### Crystals of space group Im-3m that contain palladium, calculated net spin moment per atom and lattice parameter a

The net spin moment per atom and lattice parameter a of 7 crystals of space group Im-3m that contain palladium were calculated with PBE+U, using VASP, and are given in the table. The mean atomic mass is fixed by the formula and is not a result of the runs.

\begin{tabular}{lrrr}
\hline
crystal & net moment per atom (μB) & mean atomic mass (u) & a (Å) \\
\hline
Eu4Zn12Pd & 1.737 & 88.17 & 8.94 \\
Eu4Ga12Pd & 0.000 & 91.23 & 8.92 \\
Eu6Zn4PdRu12 & 1.527 & 108.37 & 9.53 \\
Gd6Zn4Pd13 & 1.882 & 112.54 & 9.60 \\
Eu3Pd6Ge2 & 1.963 & 112.70 & 9.72 \\
Eu4In12Pd & 0.000 & 123.06 & 9.71 \\
Gd6Hg4PdRh12 & 1.867 & 134.23 & 9.68 \\
\hline
\end{tabular}

Mean atomic mass tends to be higher where lattice parameter a is larger. One exception: the lattice parameter a of Eu3Pd6Ge2 is larger than that of Gd6Hg4PdRh12, 9.72 Å against 9.68 Å, yet its mean atomic mass, 112.70 u, is lower than 134.23 u. The largest lattice parameter a belongs to Eu3Pd6Ge2 (9.72 Å), the smallest lattice parameter a to Eu4Ga12Pd (8.92 Å).